The table lists the density of states near the Fermi level and mean nearest-neighbour distance of 9 sheets that contain tellurium, calculated with LDA in CP2K.

| crystal | form | DOS within 0.2 eV of the Fermi level (states/eV per atom) | mean nearest-neighbour distance (Å) |
|---|---|---|---|
| SiTe2 | 2 layers | 0.447 | 2.6966 |
| Ni2SbTe2 | single layer | 0.468 | 2.5475 |
| Mo2Te3Se | single layer | 0.286 | 2.6463 |
| CrTe2 | 3 layers | 0.556 | 2.6494 |
| GePbTeC | 3 layers | 0.218 | 2.2445 |
| Sc2Te2Se | single layer | 0.111 | 2.7834 |
| TiVMo2Te8 | 2 layers | 0.530 | 2.6981 |
| Sn4Te2SeS5 | single layer | 0.173 | 2.6194 |
| CuTe | 2 layers | 0.356 | 2.5737 |

The largest mean nearest-neighbour distance belongs to Sc2Te2Se (2.7834 Å), the smallest mean nearest-neighbour distance to GePbTeC (2.2445 Å). Knowing the density of states near the Fermi level says little here about the mean nearest-neighbour distance.